### Comparing lattice parameter b, volume per atom and density across crystals of space group Cmmm that contain nitrogen

We use SIESTA 5.4.2 with vdW-DF-C09 to calculate the lattice parameter b, volume per atom and density of 6 crystals of space group Cmmm that contain nitrogen. The table shows the results. We do not calculate the mean atomic mass. We take it from the formula of each crystal.

```
crystal,mean atomic mass (u),b (Å),volume per atom (Å³),density (g/cm³)
Ca4ZnCdN4,39.41,13.0168,16.2,4.04
Zr3HfN4,63.52,9.1060,11.8,8.93
HfW3N4,98.25,8.6298,10.5,15.61
HfMo3N4,65.30,8.7105,10.4,10.44
HfTi3N4,47.26,8.6133,10.0,7.86
HfV3N4,48.42,8.4599,9.4,8.54
```

- Ca4ZnCdN4 has the largest volume per atom in the table (16.2 Å³), and HfV3N4 has the smallest volume per atom (9.4 Å³).
- Crystals with a larger volume per atom tend to have a larger lattice parameter b as well.
- HfW3N4 does not follow this trend. Its volume per atom is larger than that of HfMo3N4 (10.5 Å³ against 10.4 Å³), but its lattice parameter b is smaller (8.6298 Å against 8.7105 Å).